### Calculated effective hole mass, minimum direct gap and mean nearest-neighbour distance of crystals that contain sulfur

The table that follows reports the effective hole mass, minimum direct gap and mean nearest-neighbour distance of 12 crystals that contain sulfur, each calculated with optB88-vdW in SIESTA. Some of these crystals exist only on paper, and calculations of this kind cannot show whether all of them can be made.

| crystal | structure | hole mass (mₑ) | minimum direct gap (eV) | mean nearest-neighbour distance (Å) |
|---|---|---|---|---|
| CaSO4 | Cmcm | 3.106 | 6.290 | 1.65 |
| Mg5Se2S3 | R3m | 0.784 | 2.824 | 2.50 |
| Mg2ScCuS4 | I-42m | 1.947 | 2.309 | 2.40 |
| Zn5SeS4 | I-4m2 | 0.372 | 1.811 | 2.38 |
| NaMn2InS4 | I-42m | 1.591 | 1.772 | 2.45 |
| WMoS4 | P-6m2 | 0.727 | 1.463 | 2.43 |
| ZnCd3S4 | Cm | 0.353 | 1.239 | 2.47 |
| TiTl2As2S6 | P-3 | 0.533 | 1.126 | 2.51 |
| SnS | Cmcm | 0.143 | 0.734 | 2.65 |
| PbS | rock salt | 0.157 | 0.615 | 3.02 |
| Zn6Te2Se3S | P3m1 | 0.218 | 0.376 | 2.47 |
| Mg2Cd2TeS3 | P3m1 | 0.302 | 0.341 | 2.56 |

The largest mean nearest-neighbour distance in the table belongs to PbS (3.02 Å), and the smallest belongs to CaSO4 (1.65 Å). As a rule, though not without exceptions, a larger effective hole mass goes along with a smaller mean nearest-neighbour distance in this set. Compare Mg5Se2S3 with Zn5SeS4. The effective hole mass is larger for Mg5Se2S3 (0.784 mₑ against 0.372 mₑ), but the mean nearest-neighbour distance of Mg5Se2S3 is larger (2.50 Å against 2.38 Å). TiTl2As2S6 and Zn6Te2Se3S likewise do not follow the pattern: with an effective hole mass of 0.533 mₑ, TiTl2As2S6 lies above Zn6Te2Se3S at 0.218 mₑ, but the mean nearest-neighbour distance of TiTl2As2S6, 2.51 Å, is larger than the 2.47 Å found for Zn6Te2Se3S.